For 13 crystals of space group R-3 that contain oxygen, band gaps were calculated with HSE06 using VASP. The results are listed below. The structures used here were not relaxed with the same method. They had been relaxed with PBEsol first. The mean atomic mass comes straight from the formula. It is not an output of the calculations.

| crystal | band gap (eV) | mean atomic mass (u) |
|---|---|---|
| La2ScAlO6 | 6.2 | 44.58 |
| La2AlGaO6 | 6.0 | 47.05 |
| LiNbO3 | 5.4 | 29.57 |
| MgSnO3 | 4.4 | 38.20 |
| Li8HfO6 | 7.2 | 22.00 |
| SiSn3O8 | 3.0 | 42.68 |
| Na2BiPO6 | 1.6 | 38.19 |
| Sr2ScBiO6 | 3.7 | 52.52 |
| Li2VSbO6 | 2.9 | 28.26 |
| Na8HfO6 | 4.2 | 30.56 |
| In6WO12 | 3.8 | 56.04 |
| TiHgB2O6 | 3.8 | 36.61 |
| Sc2GaInO6 | 5.1 | 37.04 |

For Li8HfO6 the band gap is 7.2 eV. No crystal in the table goes above that. For Na2BiPO6 it is 1.6 eV, and none goes below. In this table, knowing the mean atomic mass of a crystal tells you little about its band gap. The two are not clearly linked. The mean atomic mass of MgSnO3 is 38.20 u. That of Na2BiPO6 is 38.19 u, almost the same. The band gap values are 4.4 eV and 1.6 eV. These differ clearly.